Below are the lattice parameter a, density and band gap of 8 crystals of space group P-43m. None of these values is measured: each was calculated with BLYP, using VASP.

| crystal | a (Å) | density (g/cm³) | band gap (eV) |
|---|---|---|---|
| Al4SbAs3 | 5.94 | 3.600 | 0.804 |
| Y3ZnTlP4 | 6.60 | 3.819 | 1.215 |
| Mg3BeTe4 | 6.39 | 3.778 | 2.284 |
| CuBC4N4 | 5.48 | 1.800 | 3.199 |
| Ga4SbAs3 | 6.00 | 4.816 | 0.000 |
| Be4SeS3 | 5.00 | 2.798 | 3.004 |
| Si7Sn | 5.70 | 2.832 | 0.422 |
| Be4Se3S | 5.16 | 3.677 | 2.936 |

- If the crystals are compared in pairs, the one with the larger lattice parameter a usually also has the higher density.
- The trend does not hold everywhere. Compare Si7Sn and Be4Se3S, with a lattice parameter a of 5.70 Å and 5.16 Å respectively. Although Si7Sn has the larger lattice parameter a, its density of 2.832 g/cm³ is lower than the 3.677 g/cm³ found for Be4Se3S.
- At the top of the range for density is Ga4SbAs3, with 4.816 g/cm³. At the bottom is CuBC4N4, with 1.800 g/cm³.
- With a lattice parameter a of 5.94 Å, Al4SbAs3 is very close to Ga4SbAs3 (6.00 Å), but the density differs markedly between the two (3.600 g/cm³ against 4.816 g/cm³).